The minimum direct gap and electron affinity of 11 films with (11-20) faces were obtained from r2SCAN calculations performed with GPAW 26.7.0 and are collected in the table.

```
crystal          crystal structure             film  minimum direct gap (eV)  electron affinity (eV)
SnPb2Se3(11-20)              P-3m1            8.6 Å                     1.22                   3.494
HfSiC2(11-20)                 P3m1            6.7 Å                     1.40                   2.429
Rb2PdC2(11-20)               P-3m1            8.0 Å                     1.15                   1.601
SrCuSb(11-20)             P6_3/mmc            8.9 Å                     1.05                   2.670
Al2GaSb3(11-20)               P3m1            8.7 Å                     1.41                   4.021
LuYO3(11-20)                  P3m1            3.6 Å                     3.43                   1.654
GaInS3(11-20)                  R3c           12.7 Å                     1.83                   5.112
Cd2PCl(11-20)                 P3m1            6.4 Å                     1.45                   4.094
In2SbAs(11-20)                P3m1            8.9 Å                     1.24                   3.900
SrGaSiH(11-20)                P3m1            8.4 Å                     0.88                   3.302
SiGe3(11-20)                   R3m  4.0 Å, H-capped                     2.39                   2.724
```

The electron affinity ranges from 1.601 eV for Rb2PdC2(11-20) to 5.112 eV for GaInS3(11-20). The minimum direct gap and the electron affinity appear to be unrelated within this set.

The mean electron affinity is 4.145 eV for the 3 crystals that contain gallium and 2.821 eV for those that do not. The minimum direct gap of HfSiC2(11-20), 1.40 eV, is close to that of Al2GaSb3(11-20), 1.41 eV. The electron affinity, however, is 2.429 eV for HfSiC2(11-20) and 4.021 eV for Al2GaSb3(11-20).